Crystals of space group Cmcm that contain oxygen compared by mean nearest-neighbour distance and minimum direct gap

We calculate the mean nearest-neighbour distance and minimum direct gap of 10 crystals of space group Cmcm that contain oxygen. We use PBEsol and run the calculations in GPAW. The table below shows the results. The formula fixes the mean atomic mass. The calculations do not produce it.

| crystal | mean nearest-neighbour distance (Å) | mean atomic mass (u) | minimum direct gap (eV) |
|---|---|---|---|
| MgSiO3 | 1.86 | 20 | 4.861 |
| Y2HfO5 | 2.11 | 55 | 4.400 |
| NaMgVO4 | 1.82 | 23 | 3.616 |
| SrBiClO2 | 2.45 | 73 | 3.453 |
| SrBiBrO2 | 2.48 | 82 | 3.391 |
| SrBiIO2 | 2.53 | 91 | 3.232 |
| MgSn2O5 | 2.02 | 43 | 2.107 |
| RbAuO2 | 2.22 | 79 | 1.825 |
| KAuO2 | 2.18 | 67 | 1.810 |
| TaVO5 | 1.81 | 45 | 0.956 |

As a rule, a higher mean atomic mass comes with a larger mean nearest-neighbour distance. The rule is a tendency, not a law. An exception is TaVO5 against MgSiO3: TaVO5 has the higher mean atomic mass of the two (45 u against 20 u), yet its mean nearest-neighbour distance of 1.81 Å is smaller than that of MgSiO3 (1.86 Å). The series SrBiClO2 2.45 Å, SrBiBrO2 2.48 Å, SrBiIO2 2.53 Å changes one element down a group. The mean nearest-neighbour distance grows at every step.